Using UPET 0.3.1 at the PET-OMat-S level, we have calculated the mean nearest-neighbour distance and surface energy of 11 films with (11-20) faces that contain platinum, and the table below sets them side by side.

```
crystal	crystal structure	film	mean nearest-neighbour distance (Å)	surface energy (J/m²)
SrPtAs(11-20)	P6_3/mmc	8.6 Å	2.6677	0.809
Hf2NiPtSn2(11-20)	R3m	8.7 Å	2.6056	1.720
PdPtSi4(11-20)	R-3m	4.4 Å	2.4772	0.876
Al3NiPt(11-20)	P3m1	8.2 Å	2.4708	1.442
BaPt(11-20)	NiAs type	10.0 Å	2.9297	0.493
Rb2PtC2(11-20)	P-3m1	11.0 Å	2.1168	0.271
FePtSi4(11-20)	R-3m	5.7 Å	2.3103	1.381
Pt(11-20)	hcp	6.9 Å	2.6183	1.664
Al4CdPt(11-20)	R-3m	4.3 Å	2.5531	0.925
NiPtRu2(11-20)	P3m1	5.4 Å	2.5170	2.572
NiPtSi(11-20)	P3m1	3.9 Å	2.2997	1.605
```

In the table, NiPtRu2(11-20) has the highest surface energy and Rb2PtC2(11-20) the lowest, with values of 2.572 J/m² and 0.271 J/m² respectively. Comparing the mean nearest-neighbour distance with the surface energy, we find no clear pattern connecting the two for these crystals. Averaging over the 4 crystals that contain nickel, we obtain a surface energy of 1.835 J/m², whereas the rest of the table gives 0.917 J/m².